Listed below are 7 crystals of space group I-4m2 with their Debye temperature and formation energy. These are calculated values, obtained with PET-OMat-S in UPET.

| crystal | elastic Debye temperature (K) | formation energy (eV/atom) |
|---|---|---|
| AlB2AsP2 | 655.28 | -0.18 |
| GaIn2P3 | 322.74 | -0.27 |
| CdHgTeSe | 151.40 | -0.35 |
| B3PN2 | 1316.56 | -0.53 |
| Mg2HgTe3 | 156.10 | -0.63 |
| Zn3SeS2 | 319.22 | -0.78 |
| Al5In2N7 | 653.32 | -0.97 |

The formation energy does not follow the Debye temperature in any clear way here. The Debye temperature is 655.28 K for AlB2AsP2 and 653.32 K for Al5In2N7, practically the same. The formation energy, by contrast, is -0.18 eV/atom and -0.97 eV/atom respectively.